Crystals of space group P4/mmm that contain scandium: band gap, shear modulus and Debye temperature

The table below lists band gap, shear modulus and Debye temperature for 6 crystals of space group P4/mmm that contain scandium. These are calculated values, obtained with r2SCAN using VASP 6.6.1.

```
crystal	band gap (eV)	shear modulus (GPa)	elastic Debye temperature (K)
ScAlN2	1.1	183.83	1015.1
Sc5InN6	0.5	151.23	795.3
Sc3InN4	0.7	144.13	748.6
ScInN2	1.0	126.46	637.2
ScMnS2	0.0	48.47	451.3
ThSc	0.0	29.98	209.2
```

The band gap and the shear modulus broadly move together here. A larger band gap usually means a higher shear modulus, though not in every case. The trend does not hold everywhere. ScInN2 has a larger band gap than Sc5InN6 (1.0 eV vs. 0.5 eV), and still its shear modulus (126.46 GPa) is lower than that of Sc5InN6 (151.23 GPa).